## Calculated volume per atom, minimum optical phonon frequency, maximum zone-centre phonon frequency without LO shift and minimum direct gap of crystals of space group Cm

Below, the volume per atom, minimum optical phonon frequency, maximum zone-centre phonon frequency without LO shift and minimum direct gap are listed for 6 crystals of space group Cm. These values were obtained from calculations with r2SCAN in the unnamed plane-wave code.

| crystal | volume per atom (Å³) | min. optical phonon at Γ (cm⁻¹) | max. phonon at Γ, no LO shift (cm⁻¹) | minimum direct gap (eV) |
|---|---|---|---|---|
| Al6SbAsP4 | 22.2 | 86 | 439 | 1.5 |
| ZnCd3HgSe5 | 27.6 | 22 | 207 | 0.7 |
| Mg2PbTe2Se | 34.3 | 14 | 284 | 1.8 |
| ZnGaAgSe3 | 24.2 | 35 | 266 | 0.6 |
| AlGaInAs3 | 24.5 | 67 | 352 | 1.0 |
| ZnCd3HgS5 | 24.2 | 27 | 308 | 1.2 |

The minimum optical phonon frequency and the volume per atom broadly run in opposite directions: the crystals with a higher minimum optical phonon frequency mostly have a smaller volume per atom. This does not hold for AlGaInAs3 and ZnCd3HgS5. The minimum optical phonon frequency of AlGaInAs3 is higher (67 cm⁻¹ against 27 cm⁻¹), but its volume per atom is larger, at 24.5 Å³ against 24.2 Å³.